16 films that contain arsenic listed. Their electron affinity, mean nearest-neighbour distance and band gap were calculated with PBE, run in Quantum ESPRESSO.

```
crystal            crystal structure                    film  electron affinity (eV)  mean nearest-neighbour distance (Å)  band gap (eV)
AlAs(110)                zinc blende                   6.1 Å                   5.014                               2.4666          0.334
BeGeAsP(11-20)                   R3m                   7.6 Å                   4.760                               2.2297          0.354
Al4AsP3(11-20)                   R3m                   5.9 Å                   5.111                               2.3678          0.381
Ga2SbAs(110)                       –  9 Å, As at the surface                   4.166                               2.5627          0.558
In5Sb2As3(100)                  Imm2                   9.0 Å                   4.015                               2.7027          0.732
HgGeAsN(11-20)                  P3m1                   7.7 Å                   4.245                               2.0630          0.937
Ga3AsPN(11-20)                  P3m1                   7.5 Å                   4.296                               2.1624          0.972
Ga4In2SbAsP4(100)                  –  8 Å, Sb at the surface                   3.805                               2.4252          1.157
AlIn4As2P3(11-20)                R3m                   8.4 Å                   3.996                               2.5177          1.205
Ga5AsP4(100)                    Imm2                   7.9 Å                   4.017                               2.3692          1.265
Al2SbAs(11-20)                  P3m1                   8.4 Å                   3.797                               2.5096          1.347
Ga3SbAsP(11-20)                 P3m1                   4.1 Å                   3.755                               2.4199          1.435
AlGaSbAs(11-20)                 P3m1                   4.2 Å                   3.724                               2.5063          1.637
In5As2P3(11-20)                  R3m                   4.3 Å                   3.577                               2.5476          1.694
AlIn2As2P(010)                    Cm                   4.2 Å                   3.570                               2.4411          1.817
Ga3As2N(100)                    Imm2                   3.8 Å                   3.557                               2.0667          1.885
```

Al4AsP3(11-20) has the largest electron affinity in the table, 5.111 eV. Ga3As2N(100) has the smallest, 3.557 eV. Crystals with a larger electron affinity mostly have a smaller band gap. Not without exceptions. Compare Ga3AsPN(11-20) and Ga2SbAs(110). Ga3AsPN(11-20) has the larger electron affinity, 4.296 eV against 4.166 eV. But its band gap is larger, 0.972 eV against 0.558 eV.